Poisson's ratio, mean nearest-neighbour distance and transverse speed of sound of crystals of space group Cm that contain phosphorus

The table lists the Poisson's ratio, mean nearest-neighbour distance and transverse speed of sound of 8 crystals of space group Cm that contain phosphorus, calculated with SevenNet-l3i5 in SevenNet.

```
crystal       Poisson's ratio  mean nearest-neighbour distance (Å)  transverse speed of sound (km/s)
CuAgSi4P6                0.32                                 2.26                               3.0
AgSi2P3                  0.34                                 2.27                               2.6
TaNb2P2C                 0.31                                 2.35                               3.4
Al3Ga3As2P4              0.29                                 2.39                               3.2
Ga2InAsP2                0.26                                 2.43                               2.8
AlGa4SbAs2P2             0.28                                 2.44                               2.7
Ga4In2As3P3              0.26                                 2.45                               2.7
Ga2In4As5P               0.29                                 2.56                               2.3
```

Separating the 5 crystals that contain arsenic from the others gives mean Poisson's ratio values of 0.28 and 0.32, respectively. Crystals with a larger mean nearest-neighbour distance tend to have a lower Poisson's ratio. Ga2In4As5P and Ga2InAsP2 run counter to this trend. The mean nearest-neighbour distance is 2.56 Å for Ga2In4As5P and 2.43 Å for Ga2InAsP2, whereas the Poisson's ratio is 0.29 and 0.26, so that the Poisson's ratio of Ga2In4As5P is higher despite its larger mean nearest-neighbour distance.